## Calculated lattice parameter a and density of crystals with the fluorite structure

Calculations with PBE in VASP supply the lattice parameter a and density of the 14 crystals with the fluorite structure gathered in the following table. Mean atomic masses are taken from the formula rather than from the calculations.

\begin{tabular}{lrrr}
\hline
crystal & mean atomic mass (u) & a (Å) & density (g/cm³) \\
\hline
CO2 & 15 & 4.50 & 3.21 \\
BaF2 & 58 & 6.28 & 4.71 \\
AlCo2 & 48 & 5.48 & 5.86 \\
MoAs2 & 82 & 6.14 & 7.06 \\
TlAs2 & 118 & 6.85 & 7.32 \\
MoSb2 & 113 & 6.60 & 7.85 \\
PtBr2 & 118 & 6.62 & 8.03 \\
TaIn2 & 137 & 6.74 & 8.92 \\
CuRh2 & 90 & 5.69 & 9.69 \\
PbO2 & 80 & 5.41 & 10.04 \\
MoBi2 & 171 & 6.86 & 10.59 \\
WBi2 & 201 & 6.89 & 12.22 \\
SmW2 & 173 & 6.48 & 12.64 \\
AlPt2 & 139 & 5.82 & 14.05 \\
\hline
\end{tabular}

As a rule, the mean atomic mass tends to be higher where the density is higher. Against this tendency, PbO2 has a higher density than TlAs2 (10.04 g/cm³ against 7.32 g/cm³) but a lower mean atomic mass (80 u against 118 u). Density is mean atomic mass over volume per atom, so TlAs2, whose atoms occupy 26.79 Å³ against 13.19 Å³, is less dense than PbO2 even though its atoms are heavier. Going down the group in the series MoAs2 7.06 g/cm³, MoSb2 7.85 g/cm³, MoBi2 10.59 g/cm³, the density increases throughout.